Calculations with PBEsol in the unnamed code were carried out for 17 films with (001) faces that contain iron. The resulting maximum atomic spin moment and mean nearest-neighbour distance are summarized in the table.

| crystal | crystal structure | film | max. spin moment of an atom (μB) | mean nearest-neighbour distance (Å) |
|---|---|---|---|---|
| VFeMoB4(001) | – | 12 Å, V at the surface | 0.84 | 1.9414 |
| FeNi3Si4(001) | – | 9 Å, Fe at the surface | 0.88 | 2.2873 |
| MnGaFeAs(001) | P2_1 | 14.1 Å | 2.63 | 2.3717 |
| MnFeCo2(001) | – | 8 Å, Mn at the surface | 3.14 | 2.3720 |
| FeCo(001) | – | 8 Å, Fe at the surface | 2.82 | 2.3785 |
| Fe2As(001) | P4/nmm | 11.5 Å | 2.47 | 2.3832 |
| Mn2Fe3(001) | C2/m | 13.3 Å | 3.28 | 2.3874 |
| FeCo2(001) | – | 8 Å, Fe at the surface | 2.69 | 2.4043 |
| Al3Fe2(001) | I4/mmm | 7.1 Å | 0.00 | 2.4081 |
| Mn4Fe9Pd2(001) | – | 13 Å, Pd at the surface | 2.78 | 2.4141 |
| Fe2Ni(001) | I4/mmm | 16.6 Å | 2.67 | 2.4375 |
| BaFe2Se3(001) | Pnma | 8.9 Å | 2.95 | 2.4523 |
| Al3Fe4(001) | – | 10 Å, Al at the surface | 2.05 | 2.4588 |
| FeNi2Ru(001) | – | 9 Å, Ru at the surface | 2.63 | 2.4684 |
| AlIn2Fe4(001) | – | 10 Å, In at the surface | 2.31 | 2.5158 |
| FeSbTe(001) | P2_1/c | 5.9 Å | 2.03 | 2.5376 |
| Fe2Ag3(001) | – | 10 Å, Fe at the surface | 3.04 | 2.7193 |

Within this set, the mean nearest-neighbour distance cannot be inferred from the maximum atomic spin moment, as no clear trend connects the two.